Computed values for elemental crystals: density and mean nearest-neighbour distance

For 8 elemental crystals, the density and mean nearest-neighbour distance were calculated with MACE-MPA-0+D3(BJ), using MACE, and are collected in the table below.

```
crystal        density (g/cm³)  mean nearest-neighbour distance (Å)
C (I4/mmm)               3.362                                 1.52
C (P6_3/mmc)             3.493                                 1.54
C (diamond)              3.535                                 1.54
Se (P2_1/c)              4.185                                 2.36
Ge (I4/mmm)              4.949                                 2.46
Ge (P6_3/mmc)            5.248                                 2.46
Se (R-3m)                5.333                                 2.20
As (R-3m)                5.725                                 2.52
```

The largest mean nearest-neighbour distance belongs to As, at 2.52 Å. The smallest mean nearest-neighbour distance belongs to C (I4/mmm), at 1.52 Å. The mean nearest-neighbour distance mostly follows the density: crystals with a higher density generally show a larger mean nearest-neighbour distance. Not every pair follows the tendency. Se (R-3m) has the higher density (5.333 g/cm³, compared with 4.949 g/cm³ for Ge (I4/mmm)), yet its mean nearest-neighbour distance is smaller (2.20 Å, compared with 2.46 Å).